Computed volume per atom, formation energy and density of crystals of space group P-3m1

Below you will find volume per atom, formation energy and density of 6 crystals of space group P-3m1. The numbers come from PBEsol calculations run in VASP. The mean atomic mass in the table is not a calculated result. It follows directly from the formula.

| crystal | volume per atom (Å³) | mean atomic mass (u) | formation energy (eV/atom) | density (g/cm³) |
|---|---|---|---|---|
| Fe2Ni | 10.98 | 57 | 0.06 | 8.6 |
| Zr2ZnCu3 | 15.43 | 73 | -0.16 | 7.9 |
| Al6CoNiRu | 15.34 | 42 | -0.33 | 4.6 |
| Co2PdSi6 | 13.51 | 44 | -0.49 | 5.4 |
| La2NbCrGe6 | 19.12 | 86 | -0.58 | 7.5 |
| K3BrCl2 | 32.00 | 45 | -1.94 | 2.3 |

K3BrCl2 comes out on top for volume per atom with 32.00 Å³, while Fe2Ni sits at the bottom with 10.98 Å³. Sorting by formation energy mostly sorts by volume per atom in reverse: crystals with a higher formation energy generally show a smaller volume per atom. Compare Zr2ZnCu3 with Co2PdSi6: Zr2ZnCu3 has the higher formation energy, -0.16 eV/atom against -0.49 eV/atom, and still its volume per atom is larger, 15.43 Å³ against 13.51 Å³.